The table gives density and lattice parameter b of 11 crystals of space group Pm that contain nitrogen. These are calculated values, obtained with PBE in Quantum ESPRESSO 7.5. The calculations do not give the mean atomic mass. The formula fixes it.

```
crystal     density (g/cm³)   b (Å)  mean atomic mass (u)
Ta4NbWCN5             13.01  2.9124                 90.22
Hf4Ti2C3N3            10.70  3.1977                 73.98
Ti2Ta2CN              10.13  3.0734                 80.61
Hf2GeN4                7.39  3.4029                 69.38
Ti2Nb2CN               6.39  3.0953                 51.26
Ti2V2CN                5.29  2.9743                 37.27
Ge5SnN8                5.25  3.1717                 42.42
Si3GeSn2N8             4.69  3.1159                 36.17
ScAlGa2N4              4.56  3.2680                 33.43
Al7GaN8                3.57  3.1389                 23.17
Na2H2NCl               1.91  3.0086                 16.24
```

The lattice parameter b ranges from 2.9124 Å for Ta4NbWCN5 to 3.4029 Å for Hf2GeN4. No clear link between the density and the lattice parameter b appears in these results. Grouped by whether they contain germanium: mean lattice parameter b is 3.2302 Å for the 3 that do and 3.0836 Å for those that do not. Going down the group, with all else fixed, the lattice parameter b changes direction: Ti2V2CN 2.9743 Å, Ti2Nb2CN 3.0953 Å, Ti2Ta2CN 3.0734 Å.